**Crystals of three elements: minimum direct gaps**

The table below lists the minimum direct gaps of 18 crystals of three elements, calculated with HSE06 in the unnamed code. Structural relaxation had been carried out beforehand with PBEsol, and the resulting structures were used without further change. The column for the mean atomic mass is derived from the formula of each crystal rather than from the calculations.

| crystal | minimum direct gap (eV) | mean atomic mass (u) |
|---|---|---|
| MgSiO3 (Pnma) | 7.9 | 20.08 |
| K2Na3F5 (I4/mmm) | 8.0 | 24.22 |
| SnC2O6 (C222) | 4.2 | 26.53 |
| Si3SnO8 (Immm) | 5.5 | 27.58 |
| Zr2TiO6 (C222) | 6.0 | 36.26 |
| Zr3TiO8 (Pm-3m) | 3.2 | 37.46 |
| MgSnO3 (R-3) | 4.6 | 38.20 |
| La2Ti2O7 (Fd-3m) | 4.5 | 44.14 |
| GaInO3 (Pnma) | 3.4 | 46.51 |
| YInO3 (R32) | 4.4 | 50.34 |
| WSnO5 (I4mm) | 4.0 | 54.65 |
| AlBiO3 (R3c) | 4.0 | 56.79 |
| Sn3PbO8 (Cmmm) | 1.8 | 57.61 |
| In6PN5 (P31m) | 0.6 | 65.83 |
| Cs4P2S5 (Cm) | 3.1 | 68.54 |
| Ru4SiGe3 (R3) | 0.8 | 81.28 |
| Cd4Se3S (Cm) | 1.7 | 89.83 |
| MgZn4Te5 (R3m) | 2.4 | 92.38 |

Of the crystals in the table, K2Na3F5 has the largest minimum direct gap (8.0 eV) and In6PN5 the smallest (0.6 eV). Crystals with a larger minimum direct gap tend to have a lower mean atomic mass, although the relation is not strict. Compared with Zr3TiO8, YInO3 has the larger minimum direct gap (4.4 eV against 3.2 eV) and nevertheless the higher mean atomic mass (50.34 u against 37.46 u), contrary to the tendency.